A look at density of states near the Fermi level and maximum atomic spin moment in point defects in crystals that contain iron

The table below lists the density of states near the Fermi level and maximum atomic spin moment of 19 point defects in crystals that contain iron, all calculated with r2SCAN in the unnamed code. These calculations start from structures that had already been relaxed with another method, PBEsol.

```
crystal,crystal structure,defect,DOS within 0.4 eV of the Fermi level (states/eV per atom),max. spin moment of an atom (μB)
MnFe2Co2,Imm2,"Ir-doped, cell of 35 atoms",0.983,3.015
Fe12PdPt3,I4/mmm,"Pt vacancy (site 2 of 2), cell of 31 atoms",0.836,3.029
FeCoNi6,P4/mmm,"Co-on-Ni antisite (next to 4 Fe and 8 Ni), cell of 32 atoms",0.793,3.120
Fe6PdPt,P4/mmm,"Ni-doped, cell of 32 atoms",0.773,3.039
FePd3,Cu3Au type,"Pd vacancy, cell of 31 atoms",0.679,3.529
Fe,bcc,"Zn-doped, cell of 32 atoms",0.671,2.689
FeCo2NiB2,Cm,"Co-on-Ni antisite, cell of 36 atoms",0.659,2.523
Fe3Ni4Pd3Pt2,P2/m,12.5% Cu,0.627,3.405
Mn2Fe2CoNi11,Pmmm,"Cu-doped, cell of 32 atoms",0.626,3.470
Fe8Co3Ni,Pm-3m,"Ni-on-Co antisite, cell of 24 atoms",0.590,2.996
Fe3NiPdPt,Amm2,"Ru-doped, cell of 36 atoms",0.572,3.158
MnFe2Ni6Pd3,Pm,"Fe-on-Pd antisite (next to 2 Fe, 2 Mn, 6 Ni and 2 Pd), cell of 24 atoms",0.548,3.728
Fe7Ni,Cmmm,"Fe-on-Ni antisite, cell of 32 atoms",0.531,2.828
GaFe6Bi,P-6m2,"Cu-doped, cell of 24 atoms",0.502,2.719
Fe2CoNi5,Pmmm,"Al-doped, cell of 32 atoms",0.491,3.084
Fe2B,I4/mcm,"Fe vacancy, cell of 23 atoms",0.472,2.554
FeNiB2,I-4m2,10% Cu,0.422,1.550
FeCo,CsCl type,"B interstitial, cell of 33 atoms",0.407,3.016
KFeF3,I4/mcm,"O interstitial, cell of 31 atoms",0.227,3.623
```

There is no clear trend linking density of states near the Fermi level and maximum atomic spin moment among these crystals. Ir-doped MnFe2Co2 has the highest density of states near the Fermi level in the table, at 0.983 states/eV per atom, and the O interstitial in KFeF3 the lowest, at 0.227 states/eV per atom.